### Computed Debye temperature and lattice parameter c for crystals of the WC type

We calculated the Debye temperature and lattice parameter c of 9 crystals of the WC type with PET-MAD-S 1.6, using UPET, and list them in the following table.

```
crystal  elastic Debye temperature (K)  c (Å)
CrN                              797.1   2.59
VN                              1027.2   2.64
NbN                              727.0   2.88
WP                               443.2   3.19
NbP                              547.7   3.35
HfS                              410.3   3.44
CuIr                             338.8   4.26
AlAg                             273.6   4.47
LuMg                             169.0   5.47
```

VN has the highest Debye temperature (1027.2 K) and LuMg the lowest Debye temperature (169.0 K). A larger lattice parameter c mostly goes with a lower Debye temperature, though not in every case. Compared with CrN, VN has a larger lattice parameter c (2.64 Å versus 2.59 Å) and yet a higher Debye temperature (1027.2 K versus 797.1 K).